The table below lists Fermi velocity, density and minimum optical phonon frequency for 8 crystals of two elements, all calculated with LDA in VASP 6.6.1.

| crystal | structure | mean Fermi velocity (×10⁵ m/s) | density (g/cm³) | min. optical phonon at Γ (cm⁻¹) |
|---|---|---|---|---|
| Li2H | CdI2 type | 6.093 | 0.768 | 222 |
| NbW2 | I4/mmm | 8.534 | 15.929 | 155 |
| MgW | Cmmm | 5.121 | 10.613 | 115 |
| ZrHf | WC type | 2.986 | 10.490 | 73 |
| TiMo2 | CdI2 type | 4.155 | 8.845 | 201 |
| LaH2 | fluorite | 5.118 | 5.449 | 858 |
| InAu3 | Cu3Au type | 11.662 | 16.712 | 56 |
| TaSi | Cmmm | 8.339 | 11.430 | −97 |

InAu3 shows the highest density in the table (16.712 g/cm³), while Li2H shows the lowest (0.768 g/cm³). Crystals with a higher minimum optical phonon frequency tend to have a lower density. Against the trend, NbW2 combines a higher minimum optical phonon frequency than ZrHf (155 cm⁻¹ versus 73 cm⁻¹) with a higher density (15.929 g/cm³ versus 10.490 g/cm³). Imaginary phonon frequencies appear in the table with a negative sign. If one is present, the structure is not stable in the form shown.